Layer spacing, electron affinity, mean nearest-neighbour distance and minimum direct gap of sheets that contain sulfur

For 8 sheets that contain sulfur I calculated the layer spacing, electron affinity, mean nearest-neighbour distance and minimum direct gap with rVV10, using the unnamed code. The results are in the table.

```
crystal                            form  layer spacing (Å)  electron affinity (eV)  mean nearest-neighbour distance (Å)  minimum direct gap (eV)
InS                            3 layers              8.121                     5.3                               2.5673                      0.8
MoSeS                          3 layers              6.472                     4.3                               2.4768                      1.4
SiS2     turned 180°, S over a deeper S              5.872                     5.3                               2.3353                      1.8
Nb2S5                          2 layers              5.947                     5.9                               2.2790                      0.9
GeS                            3 layers              5.382                     3.6                               2.4741                      1.5
V2Pd3S8                        2 layers              6.612                     5.4                               2.2036                      1.3
As2Te2S          turned 180°, Te over S              9.790                     4.4                               2.8175                      0.9
PdS2                           4 layers              3.785                     4.9                               2.2032                      0.9
```

As2Te2S had the largest mean nearest-neighbour distance in the table (2.8175 Å), and PdS2 had the smallest mean nearest-neighbour distance (2.2032 Å). Crystals with a larger layer spacing mostly had a larger mean nearest-neighbour distance as well. V2Pd3S8 and GeS did not fit this. The layer spacing of V2Pd3S8 was larger (6.612 Å against 5.382 Å), but its mean nearest-neighbour distance was smaller, 2.2036 Å against 2.4741 Å.